## Elastic constant C11, density and elastic constant C44 for a set of crystals of three elements

The table lists the elastic constant C11, density and elastic constant C44 of 9 crystals of three elements, calculated with SevenNet-0 in SevenNet.

| crystal | structure | C11 (GPa) | density (g/cm³) | C44 (GPa) |
|---|---|---|---|---|
| NbCo6Mo | P-6m2 | 316.9 | 9.5 | 54.10 |
| ReMoO6 | P4mm | 281.1 | 5.5 | 51.70 |
| Ni2RhMo | P3m1 | 352.5 | 10.0 | 46.03 |
| InBN2 | P-4m2 | 293.9 | 6.2 | 39.94 |
| Nb2V3Mo | R-3m | 243.8 | 7.7 | 35.99 |
| KYF4 | R-3m | 96.9 | 3.4 | 25.09 |
| AlIn4As5 | I-4 | 69.5 | 5.1 | 22.50 |
| AlInSe3 | P6_3/mmc | 58.6 | 5.0 | 19.32 |
| K2SiF6 | Fm-3m | 33.7 | 2.6 | 10.18 |

In most cases, the crystals with the higher elastic constant C11 also have the higher elastic constant C44. One exception is Ni2RhMo. Its elastic constant C11 is higher than that of NbCo6Mo, 352.5 GPa against 316.9 GPa, but its elastic constant C44 is lower, 46.03 GPa against 54.10 GPa.